## Elastic constant C33, maximum zone-centre phonon frequency without LO shift and density in crystals that contain selenium

This table holds elastic constant C33, maximum zone-centre phonon frequency without LO shift and density of 9 crystals that contain selenium. Each value is a SevenNet-0+D3(BJ) result from SevenNet.

```
crystal      structure  C33 (GPa)  max. phonon at Γ, no LO shift (cm⁻¹)  density (g/cm³)
Al2SeS             R3m      31.34                                485.76              3.0
Al4TeSeS2         P3m1      45.52                                456.57              3.3
Al2GaInSe6          R3     105.18                                309.46              5.4
Mg2Cd2TeSe3       P3m1      74.72                                298.72              4.6
MoTeSe             R3m      65.75                                283.78              7.5
In4Se3S           P3m1      53.44                                262.74              5.2
Ga3InTe2Se2       P3m1      33.53                                258.97              5.4
ScSb3Te3Se3        R3m      62.59                                222.25              6.1
Sb2As2Te5Se        R3m      66.19                                189.12              6.5
```

Crystals with a higher maximum zone-centre phonon frequency without LO shift mostly have a lower density. Against the trend, MoTeSe has a higher maximum zone-centre phonon frequency without LO shift than Ga3InTe2Se2, 283.78 cm⁻¹ against 258.97 cm⁻¹, and a density that is higher, 7.5 g/cm³ against 5.4 g/cm³.